Calculated band gap, lattice parameter a and formation energy of crystals of space group R3c

For 12 crystals of space group R3c, the band gap, lattice parameter a and formation energy were calculated with LDA, using CP2K 2026.2, and are collected in the table. Unlike the other columns, the mean atomic mass follows from the formula alone. Measured band gaps are usually larger than those calculated with LDA.

| crystal | band gap (eV) | mean atomic mass (u) | a (Å) | formation energy (eV/atom) |
|---|---|---|---|---|
| ScAlO3 | 4.731 | 23.99 | 5.0205 | -3.63 |
| ScGaO3 | 3.979 | 32.54 | 5.1345 | -2.99 |
| GaInO3 | 1.724 | 46.51 | 5.2423 | -1.95 |
| GaInS3 | 0.262 | 56.14 | 6.3232 | -0.68 |
| ZrZnO3 | 3.794 | 40.92 | 5.2512 | -2.85 |
| AlGaS3 | 1.594 | 38.58 | 6.0363 | -0.98 |
| Zr3CN | 0.000 | 59.94 | 5.6144 | -1.27 |
| ScInO3 | 2.848 | 41.55 | 5.3693 | -2.84 |
| YInO3 | 2.682 | 50.34 | 5.5983 | -2.83 |
| TiInO3 | 0.000 | 42.14 | 5.4194 | -2.47 |
| TiAlO3 | 0.000 | 24.57 | 4.9154 | -3.20 |
| AlGaO3 | 3.989 | 28.94 | 4.8559 | -2.76 |

- GaInS3 shows the largest lattice parameter a of the table and AlGaO3 the smallest.
- In general, the lattice parameter a is larger where the mean atomic mass is higher.
- Not all crystals follow this pattern. For GaInO3, the mean atomic mass is 46.51 u and thus higher than the 38.58 u of AlGaS3, while the lattice parameter a of GaInO3 (5.2423 Å) is smaller than that of AlGaS3 (6.0363 Å).
- Averaged over the 9 crystals that contain oxygen, the lattice parameter a is 5.2008 Å. The remaining crystals average 5.9913 Å.
- The lattice parameter a increases steadily down the group in the series ScAlO3 5.0205 Å, ScGaO3 5.1345 Å, ScInO3 5.3693 Å, in which only one element is varied.